# Computed density, formation energy and volume per atom for crystals of space group P4_2/mnm

Calculated density, formation energy and volume per atom for 10 crystals of space group P4_2/mnm follow. Method: SevenNet-0, program: SevenNet 0.13.0.

| crystal | density (g/cm³) | formation energy (eV/atom) | volume per atom (Å³) |
|---|---|---|---|
| LuNi4As2 | 9.567 | −0.629 | 13.88 |
| Li3AuO3 | 5.677 | −1.385 | 11.11 |
| Nb2CdSe6 | 5.443 | −0.505 | 26.17 |
| MgNb2Se6 | 5.044 | −0.665 | 25.02 |
| MgNb2O6 | 4.744 | −2.628 | 11.91 |
| TiO2 | 4.131 | −3.059 | 10.70 |
| Li3AgO3 | 3.780 | −1.308 | 11.09 |
| Li2AgF6 | 3.676 | −1.763 | 11.83 |
| Li3CuO3 | 3.143 | −1.477 | 9.99 |
| BeO | 2.859 | −2.764 | 7.26 |

Crystals with a larger volume per atom mostly have a higher formation energy as well. An exception: MgNb2O6 has a larger volume per atom than Li3AgO3 (11.91 Å³, 11.09 Å³), while its formation energy of −2.628 eV/atom is lower than the −1.308 eV/atom of Li3AgO3. Of all entries, Nb2CdSe6 shows the highest formation energy (−0.505 eV/atom) and TiO2 the lowest (−3.059 eV/atom).